### Point defects in crystals that contain indium: maximum gap near the Fermi level and maximum atomic spin moment

The table we put together listed the maximum gap near the Fermi level and maximum atomic spin moment of 9 point defects in crystals that contain indium, all calculated with PBEsol+D3 in SIESTA. All the crystal structures had been relaxed beforehand with PBE, and those were the structures the calculations used.

```
crystal	crystal structure	defect	max. gap near the Fermi level (eV)	max. spin moment of an atom (μB)
In2Ge2O7	C2/m	14.3% N	0.4	0.74
Al2InN3	Cm	In vacancy (site 1 of 2), cell of 35 atoms	1.1	0.66
Ga3InO6	Cm	Ga vacancy (site 1 of 3), cell of 29 atoms	0.8	0.65
AlGa4InN6	P3m1	Ga vacancy (site 2 of 4), cell of 35 atoms	0.4	0.62
In2O3	R-3c	In vacancy, cell of 29 atoms	0.6	0.56
Al2GaInO6	R3	In vacancy, cell of 39 atoms	2.6	0.51
AlGaIn2O6	R3	Ga vacancy, cell of 39 atoms	1.7	0.33
AlInO3	R32	Al vacancy, cell of 39 atoms	2.1	0.30
AlGa2InO6	R3	Cd-doped, cell of 40 atoms	1.7	0.13
```

The 6 crystals that contain aluminium had a mean maximum gap near the Fermi level of 1.6 eV, compared with 0.6 eV for the others. As a tendency rather than a strict rule, the crystals with the larger maximum atomic spin moments had the smaller maximum gaps near the Fermi level. Take the In vacancy in Al2GaInO6 and Cd-doped AlGa2InO6. The In vacancy in Al2GaInO6 had a larger maximum atomic spin moment (0.51 μB vs. 0.13 μB) but a larger maximum gap near the Fermi level (2.6 eV vs. 1.7 eV), which went against the trend.